# Distance to the site's neighbours and change in volume per atom of point defects in crystals that contain tellurium from calculation

We report the distance to the site's neighbours and change in volume per atom of 6 point defects in crystals that contain tellurium. Each value was calculated with LAK, as implemented in VASP.

\begin{tabular}{lrrrr}
\hline
crystal & crystal structure & defect & mean distance to neighbours (Å) & change in volume (\%) \\
\hline
Li2ZrTeO6 & R3 & 12.5\% Pb & 2.37 & 6.89 \\
Mg4TeS3 & P3m1 & Sb-doped, cell of 32 atoms & 2.75 & -0.25 \\
Cd3Te2Se & C222 & Ga-doped, cell of 24 atoms & 2.85 & -0.29 \\
Au2PTe3I2 & Pm & 16.7\% Se, −1\% biaxial strain in the (001) plane & 2.60 & -0.71 \\
CdTe & wurtzite & 25\% Mn, +1.6\% biaxial strain in the (0001) plane & 2.81 & -1.69 \\
Nb3Te & Pm-3n & 25\% Se & 2.94 & -1.79 \\
\hline
\end{tabular}

Crystals with a larger change in volume per atom tend to have a smaller distance to the site's neighbours. Compared with Au2PTe3I2 with 16.7% Se, Sb-doped Mg4TeS3 has a larger change in volume per atom (-0.25 % against -0.71 %) but a larger distance to the site's neighbours (2.75 Å against 2.60 Å), contrary to the trend. The largest change in volume per atom in the set belongs to Li2ZrTeO6 with 12.5% Pb, at 6.89 %, while Nb3Te with 25% Se has the smallest change in volume per atom, at -1.79 %.